Table of volume per atom, elastic constant C12, elastic constant C44 and transverse speed of sound for crystals of two elements

Listed here are 7 crystals of two elements together with their volume per atom, elastic constant C12, elastic constant C44 and transverse speed of sound, each obtained from an r2SCAN+rVV10 calculation in VASP.

| crystal | structure | volume per atom (Å³) | C12 (GPa) | C44 (GPa) | transverse speed of sound (km/s) |
|---|---|---|---|---|---|
| Cu2O | Pn-3m | 12.7 | 125.5 | 2.5 | 0.8 |
| ZrIn3 | Cu3Au type | 22.2 | 74.5 | 27.1 | 1.6 |
| EuTe | rock salt | 34.2 | 5.8 | 14.9 | 1.9 |
| ZrCu | CsCl type | 17.1 | 120.3 | 42.6 | 1.9 |
| InPt3 | Cu3Au type | 16.1 | 194.2 | 94.5 | 2.0 |
| Ni3Ge | Cu3Au type | 10.9 | 172.7 | 124.2 | 3.3 |
| TiNi3 | Cu3Au type | 11.3 | 164.4 | 134.5 | 3.7 |

The volume per atom and the elastic constant C12 tend to move in opposite directions: a larger volume per atom usually comes with a lower elastic constant C12. InPt3 goes against this trend. Its volume per atom is larger than that of TiNi3, 16.1 Å³ against 11.3 Å³. Yet its elastic constant C12 is higher, 194.2 GPa against 164.4 GPa. The volume per atom ranges from 10.9 Å³ for Ni3Ge to 34.2 Å³ for EuTe.